The following table gives 9 crystals of space group P4mm together with their maximum atomic spin moments, as obtained from HSE06 calculations run in the unnamed plane-wave code. Keep in mind that a different method, PBEsol, was used to relax the crystal structures before these calculations were done. The mean atomic mass in the table is not a calculated result. It follows directly from the chemical formula.

```
crystal	mean atomic mass (u)	max. spin moment of an atom (μB)
Mg2MnZnO4	29.12	4.20
VCdO3	42.27	0.69
CrSbO3	44.35	2.33
FeSbO3	45.12	3.73
KLaTaFeO6	51.08	4.03
Cd2Co3Ni3N2	60.57	1.67
VPbO3	61.23	0.72
AlGaCo2Cu2Ru2	67.98	1.80
CoNiPd2Pt2	120.10	2.42
```

The maximum atomic spin moment ranges from 0.69 μB for VCdO3 up to 4.20 μB for Mg2MnZnO4. There is no obvious tendency connecting maximum atomic spin moment and mean atomic mass in this table, so one cannot be used to guess the other.